Computed band gap, volume per atom, c-axis lattice thermal conductivity at 300 K and effective electron mass for a set of crystals of three elements

The following values of band gap, volume per atom, c-axis lattice thermal conductivity at 300 K and effective electron mass for 6 crystals of three elements are calculated, not measured. The calculations used PBEsol as implemented in VASP 6.6.1.

| crystal | structure | band gap (eV) | volume per atom (Å³) | c-axis lattice thermal conductivity at 300 K (W/(m K)) | electron mass (mₑ) |
|---|---|---|---|---|---|
| AlAuO2 | P6_3/mmc | 0.7 | 11.1 | 33.8 | 0.56 |
| CaHgF4 | P4/mmm | 2.4 | 13.8 | 2.3 | 0.48 |
| AlPSe4 | I-4 | 1.1 | 25.4 | 2.5 | 0.53 |
| NaLaSe2 | R-3m | 2.0 | 27.7 | 1.3 | 0.56 |
| RbBiS2 | R-3m | 1.3 | 28.0 | 1.5 | 0.23 |
| K4BeAs2 | R-3m | 0.9 | 33.6 | 1.0 | 0.26 |

AlAuO2 has the highest c-axis lattice thermal conductivity at 300 K in the table, at 33.8 W/(m K), while K4BeAs2 has the lowest, at 1.0 W/(m K). On the whole, the volume per atom tends to be smaller where the c-axis lattice thermal conductivity at 300 K is higher. AlPSe4 does not follow this pattern: its c-axis lattice thermal conductivity at 300 K is higher than that of CaHgF4 (2.5 W/(m K) against 2.3 W/(m K)), yet its volume per atom is larger (25.4 Å³ against 13.8 Å³). As is usual for PBEsol, the calculated band gaps are likely to be smaller than those measured.